### Point defects in crystals that contain nickel: defect formation energy and density of states near the Fermi level

This table collects calculated values for 9 point defects in crystals that contain nickel. The properties shown are defect formation energy and density of states near the Fermi level, and every value comes from PBE calculations in VASP.

| crystal | crystal structure | defect | defect formation energy (eV) | DOS within 0.4 eV of the Fermi level (states/eV per atom) |
|---|---|---|---|---|
| NiRu3 | P-6m2 | Ni vacancy, +1% biaxial strain in the (0001) plane, cell of 35 atoms | 2.03 | 1.075 |
| Ni | R-3m | N interstitial, +1.6% biaxial strain in the (111) plane, cell of 28 atoms | 0.70 | 1.537 |
| NiPt3Si4 | I4mm | Pt vacancy (6-fold site), cell of 31 atoms | 2.12 | 0.268 |
| Ti4Al11Ni | P4mm | Ti vacancy (site 3 of 4), cell of 31 atoms | 1.25 | 0.485 |
| Co2NiSi6 | I4/mmm | Si-on-Co antisite, cell of 45 atoms | 2.94 | 0.229 |
| Ni3S4 | Fd-3m | S interstitial, cell of 29 atoms | 2.57 | 0.587 |
| Co3NiSi8 | Cmmm | B interstitial, cell of 25 atoms | 2.63 | 0.208 |
| Fe2Ni2CuAu | Pm | Cu-on-Ni antisite (next to 2 Au, 1 Cu, 3 Fe and 6 Ni), cell of 36 atoms | 0.19 | 0.879 |
| Fe3CoNi8 | Cmmm | Co-on-Fe antisite (next to 2 Co and 10 Ni), cell of 24 atoms | 0.44 | 0.938 |

The defect formation energy spans a range from 0.19 eV for the Cu-on-Ni antisite in Fe2Ni2CuAu up to 2.94 eV for the Si-on-Co antisite in Co2NiSi6. These are the lowest and highest values in the table. In this table, a higher defect formation energy mostly comes with a lower density of states near the Fermi level. We should read this as a tendency, since not every pair of crystals follows it. One exception is given by the Ni vacancy in NiRu3 and the Cu-on-Ni antisite in Fe2Ni2CuAu, with values of defect formation energy of 2.03 eV and 0.19 eV and values of density of states near the Fermi level of 1.075 states/eV per atom and 0.879 states/eV per atom. Here the crystal with the higher defect formation energy, the Ni vacancy in NiRu3, has the higher density of states near the Fermi level.

For these defects, which are all neutral, the energies are based on exchanging atoms with the pure elements.